## A comparison of work function, surface energy and density of states near the Fermi level across films that contain carbon

The table below collects the work function, surface energy and density of states near the Fermi level of 8 films that contain carbon, all of which were calculated with PBEsol in SIESTA.

```
crystal,crystal structure,film,work function (eV),surface energy (J/m²),DOS within 0.2 eV of the Fermi level (states/eV per atom)
Ge3C(100),P-4m2,12.7 Å,4.392,0.8,0.2
TaC(001),rock salt,8.9 Å,3.450,1.9,0.3
NbC(10-10),NiAs type,5.4 Å,3.415,2.9,0.5
Sc3CoC4(010),Immm,10.7 Å,3.568,2.9,0.5
ZrHfCO(11-20),R3m,9.7 Å,2.772,2.9,0.3
NbVC2(11-20),P-6m2,4.5 Å,3.765,3.5,0.7
TiW2CN2(11-20),P-6m2,8.6 Å,4.169,3.7,0.5
TiTaC2(11-20),R-3m,4.6 Å,3.820,4.1,0.6
```

The highest surface energy in the table is found for TiTaC2(11-20), namely 4.1 J/m², and the lowest for Ge3C(100), namely 0.8 J/m². The surface energy and the density of states near the Fermi level broadly move together in this set, so that crystals with a higher surface energy mostly show a higher density of states near the Fermi level as well. An exception can be seen in TiW2CN2(11-20) compared with NbVC2(11-20), since TiW2CN2(11-20) has a higher surface energy (3.7 J/m² as opposed to 3.5 J/m²) but a lower density of states near the Fermi level (0.5 states/eV per atom as opposed to 0.7 states/eV per atom).